# Computed shear modulus, mean nearest-neighbour distance and bulk modulus for crystals that contain lutetium

For 15 crystals that contain lutetium, the shear modulus, mean nearest-neighbour distance and bulk modulus were calculated with SevenNet-l3i5 in SevenNet and are given below.

```
crystal              shear modulus (GPa)  mean nearest-neighbour distance (Å)  bulk modulus (GPa)
Cs2LiLuCl6 (R-3m)                      8                               2.8143               16.81
LuTeF (R-3m)                          22                               2.6662               56.85
LuH2 (fluorite)                       38                               2.1750               77.03
LuAl2 (cubic Laves)                   37                               2.8994               83.57
La2LuYO6 (P3m1)                       24                               2.3151              126.17
Lu2O3 (P-4m2)                         43                               2.2165              127.25
LuZrAu3Pt (Cm)                        36                               2.8553              128.55
LuYSi2O7 (C2/c)                       62                               1.7493              145.58
Gd2LuScO6 (P2_1/c)                    69                               2.1610              152.12
LuScTa2O8 (P2)                        64                               1.9764              159.90
Lu6AlGaO12 (R-3)                      72                               2.0501              164.27
LuGaO3 (P6_3cm)                       79                               1.9975              170.44
Lu3In2N5 (C2/m)                       93                               2.3553              174.25
LuNbO4 (Cmmm)                         77                               2.0399              179.07
LuNbSiGeO8 (I-4m2)                    86                               1.7742              204.51
```

- The highest bulk modulus belongs to LuNbSiGeO8 and the lowest bulk modulus to Cs2LiLuCl6.
- Across the table, bulk modulus and shear modulus largely rise together.
- La2LuYO6 and LuH2 do not follow this: La2LuYO6 has the higher bulk modulus (126.17 GPa against 77.03 GPa), but its shear modulus is lower (24 GPa against 38 GPa).